We used FLEUR MaX-R8.1 with PBE to calculate the maximum atomic spin moment and density of states near the Fermi level of 11 crystals of space group Pm-3m. The table shows the values. The structures used here had been relaxed with PBEsol. The column for mean atomic mass is derived from the formula alone.

| crystal | mean atomic mass (u) | max. spin moment of an atom (μB) | DOS within 0.2 eV of the Fermi level (states/eV per atom) |
|---|---|---|---|
| MgCo3C | 43 | 0.367 | 0.6 |
| Mn3SnC | 59 | 1.020 | 0.7 |
| GaFe3C | 50 | 1.113 | 0.8 |
| Mn3AlC | 41 | 1.208 | 0.7 |
| ZnFe3C | 49 | 1.413 | 0.7 |
| Cr4C3N | 32 | 1.483 | 0.9 |
| Cr4CN3 | 33 | 1.925 | 0.9 |
| ErRh3C | 98 | 2.639 | 3.9 |
| Mn3PdN | 57 | 2.705 | 0.8 |
| Fe4N | 47 | 2.857 | 1.2 |
| DyRh3C | 97 | 4.830 | 3.3 |

Crystals with a higher density of states near the Fermi level mostly have a larger maximum atomic spin moment as well. Compare GaFe3C and ZnFe3C. The density of states near the Fermi level is 0.8 states/eV per atom for GaFe3C and 0.7 states/eV per atom for ZnFe3C. The maximum atomic spin moment of GaFe3C, 1.113 μB, is nevertheless smaller than that of ZnFe3C, 1.413 μB. A second deviation occurs for Cr4C3N and Mn3PdN. Although the density of states near the Fermi level of Cr4C3N is higher (0.9 states/eV per atom against 0.8 states/eV per atom), its maximum atomic spin moment is smaller (1.483 μB against 2.705 μB). The maximum atomic spin moment ranges from 0.367 μB for MgCo3C to 4.830 μB for DyRh3C.